The density and volume per atom of 15 crystals of two elements were calculated with LDA in VASP 6.6.1, and the results are collected in the following table. The mean atomic mass is simply obtained from the formula of each crystal, not from the calculations.

| crystal | structure | mean atomic mass (u) | density (g/cm³) | volume per atom (Å³) |
|---|---|---|---|---|
| SmS | zinc blende | 91.2 | 4.88 | 31.0 |
| NaLu | P4/mmm | 99.0 | 5.81 | 28.3 |
| AuSb3 | P4/mmm | 140.6 | 9.15 | 25.5 |
| PbS | NiAs type | 119.6 | 7.87 | 25.2 |
| Mg3Sb2 | P-3m1 | 63.3 | 4.21 | 25.0 |
| MoTe2 | P-6m2 | 117.0 | 7.91 | 24.6 |
| GaSb3 | Fm-3m | 108.8 | 7.59 | 23.8 |
| RuBi | rock salt | 155.0 | 12.85 | 20.0 |
| SrAg5 | P6/mmm | 104.5 | 8.67 | 20.0 |
| CdAg | CsCl type | 110.1 | 10.45 | 17.5 |
| Au5Sn | R32 | 183.9 | 17.49 | 17.5 |
| CeN | rock salt | 77.1 | 8.35 | 15.3 |
| IrTc | CsCl type | 144.6 | 16.88 | 14.2 |
| ZrCu5 | F-43m | 68.2 | 8.95 | 12.7 |
| Be5Au | F-43m | 40.3 | 7.38 | 9.1 |

The density ranges from 4.21 g/cm³ for Mg3Sb2 up to 17.49 g/cm³ for Au5Sn. Broadly speaking, the crystals with a higher mean atomic mass are also those with a higher density, though the link is a tendency rather than a rule. A case that runs against it is GaSb3, whose mean atomic mass of 108.8 u exceeds the 68.2 u of ZrCu5, while its density of 7.59 g/cm³ is lower than the value for ZrCu5, 8.95 g/cm³. Although the atoms of GaSb3 are heavier, it is the less dense of the two, because those atoms take up more room: the volume per atom is 23.8 Å³ for GaSb3, against 12.7 Å³ for ZrCu5. Since density is mean atomic mass divided by volume per atom, the larger volume outweighs the larger mass. With LDA, volumes tend to come out slightly smaller than measured, and densities accordingly slightly too high.